Below you will find substitution energy and distance to the site's neighbours of 10 mercury-doped crystals. The numbers come from PBE calculations run in VASP.

\begin{tabular}{lrrrr}
\hline
crystal & crystal structure & defect & substitution energy (eV) & mean distance to neighbours (Å) \\
\hline
GaIn2SbAs2 & P3m1 & Hg-doped, cell of 24 atoms & 0.8 & 2.69 \\
MgCd3 & P6\_3/mmc & Hg-doped, cell of 24 atoms & -0.1 & 3.14 \\
Al3GaIn2N6 & P3m1 & Hg-doped, cell of 36 atoms & 6.0 & 2.29 \\
Al2GaN3 & Cmc2\_1 & Hg-doped, cell of 24 atoms & 5.3 & 2.22 \\
LaIn5Ir & P4/mmm & Hg-doped, cell of 28 atoms & 0.1 & 3.35 \\
GaInSb2 & R3m & Hg-doped, cell of 28 atoms & 0.7 & 2.80 \\
Al2GaInP4 & Pm & Hg-doped, cell of 32 atoms & 1.5 & 2.53 \\
Sc3InN4 & I4/mmm & Hg-doped, cell of 32 atoms & 3.0 & 2.39 \\
AlGa5As6 & P3m1 & Hg-doped, cell of 36 atoms & 1.5 & 2.63 \\
In6SbP5 & Pm & Hg-doped, cell of 24 atoms & 1.2 & 2.59 \\
\hline
\end{tabular}

Sorting by substitution energy mostly sorts by distance to the site's neighbours in reverse: crystals with a higher substitution energy generally show a smaller distance to the site's neighbours. The trend breaks for Hg-doped Al3GaIn2N6 and Hg-doped Al2GaN3. With 6.0 eV against 5.3 eV, the substitution energy of Hg-doped Al3GaIn2N6 is higher, while its distance to the site's neighbours of 2.29 Å is larger than the 2.22 Å of Hg-doped Al2GaN3. If we split the table, the 3 crystals that contain nitrogen come to 4.8 eV on average for substitution energy, and the remaining ones to 0.8 eV. Hg-doped Al3GaIn2N6 comes out on top for substitution energy with 6.0 eV, while Hg-doped MgCd3 sits at the bottom with -0.1 eV.

We treat the defects as neutral and take the pure elements as the source and sink for exchanged atoms.